Band gaps for a set of crystals that contain selenium

The table below lists the band gaps of 15 crystals that contain selenium, as calculated with LDA in Elk. The geometries were taken from an earlier relaxation with r2SCAN. The values of the mean atomic mass follow directly from the chemical formula and are not calculated results.

| crystal | structure | mean atomic mass (u) | band gap (eV) |
|---|---|---|---|
| CdSe | wurtzite | 95.69 | 0.33 |
| Tl3AsSe3 | R3m | 132.14 | 0.66 |
| HgSe | wurtzite | 139.78 | 0.00 |
| Pb3Se2S | Immm | 135.27 | 0.27 |
| CdPbSe2 | P-4m2 | 119.39 | 0.59 |
| HgCdSe2 | P-4m2 | 117.74 | 0.00 |
| Cd2TeSe | P-4m2 | 107.85 | 0.20 |
| ZnSe | wurtzite | 72.18 | 1.08 |
| CdPbSe2 | P6_3mc | 119.39 | 0.96 |
| Pb3Te2Se | I4/mmm | 159.30 | 0.40 |
| Sr2Cu2SeSF2 | P4mm | 56.42 | 1.24 |
| TiPbSe3 | cubic perovskite | 98.40 | 0.00 |
| PbSe | P6_3/mmc | 143.09 | 1.05 |
| GaSe | P6_3/mmc | 74.35 | 0.00 |
| Cd6TeSeS4 | P3m1 | 84.11 | 0.00 |

Along ZnSe 1.08 eV, CdSe 0.33 eV, HgSe 0.00 eV, where only one element moves down its group, each step is accompanied by a fall in the band gap. No consistent connection is found between the mean atomic mass and the band gap of the crystals listed. HgCdSe2 and CdPbSe2 (P6_3mc) have nearly the same mean atomic mass (117.74 u and 119.39 u), but clearly different values of the band gap (0.00 eV and 0.96 eV).

A band gap calculated with LDA usually underestimates the measured value.